### Table of minimum direct gaps for crystals of space group P-6m2 that contain phosphorus

The following values of minimum direct gaps were obtained from PBE calculations in CP2K for 6 crystals of space group P-6m2 that contain phosphorus. The structures entering these calculations were taken from an earlier relaxation with rev-vdW-DF2. Unlike the other columns, the mean atomic mass is not calculated but taken from the formula.

| crystal | mean atomic mass (u) | minimum direct gap (eV) |
|---|---|---|
| In2PBr | 85 | 0.6 |
| In2PCl | 74 | 0.6 |
| Ga2PBr | 63 | 0.9 |
| Ga2PCl | 51 | 0.8 |
| GaBP2 | 36 | 1.0 |
| Al2PCl | 30 | 1.1 |

The table shows a tendency for the mean atomic mass to be lower in crystals whose minimum direct gap is larger. The tendency does not hold for every pair. For Ga2PBr, the minimum direct gap is larger than for Ga2PCl (0.9 eV and 0.8 eV), but the mean atomic mass is higher (63 u and 51 u). The series Al2PCl 1.1 eV, Ga2PCl 0.8 eV, In2PCl 0.6 eV exchanges one element for the next heavier member of its group. At each step, the minimum direct gap becomes smaller.